**Films with (010) faces compared by surface energy and work function**

CP2K calculations with PBE gave the surface energy and work function of the 18 films with (010) faces in the table.

```
crystal          crystal structure    film  surface energy (J/m²)  work function (eV)
WMo3N2(010)                   Imm2   6.4 Å                   2.07                 3.6
KLaAl8(010)                   C2/m   6.6 Å                   0.81                 3.7
W2Mo(010)                     Cmmm  19.1 Å                   3.67                 3.8
ZrCS(010)                     C2/m   5.4 Å                   1.18                 3.9
NaLaGa8(010)                  C2/m   4.4 Å                   0.66                 4.0
Hg(010)                        bcc  11.3 Å                   0.11                 4.1
TaNbCN(010)                     Cm   4.5 Å                   2.86                 4.1
Ti2NiPtSi2(010)             Pmc2_1  14.5 Å                   2.45                 4.2
TiMo4(010)                    Fmmm   6.8 Å                   2.69                 4.3
NbVP2(010)                    Imm2   6.6 Å                   2.17                 4.4
NiPdGe(010)                   Amm2  16.6 Å                   1.53                 4.4
NiPtSiGe(010)               P2_1/m   3.6 Å                   1.03                 4.6
TaWSi4(010)                   Cmmm   4.0 Å                   2.26                 4.6
TaNbSb2(010)                  Imm2   7.5 Å                   1.61                 4.6
WMo3(010)                     Cmmm   8.9 Å                   2.95                 4.7
PtSi(010)                     Pnma   5.4 Å                   1.45                 4.9
Ta2AsP(010)                   Imm2   6.8 Å                   2.46                 4.9
TiIrO4(010)                   Cmmm   6.5 Å                   0.78                 6.1
```

The work function ranges from 3.6 eV for WMo3N2(010) to 6.1 eV for TiIrO4(010). The table shows no clear relation between surface energy and work function.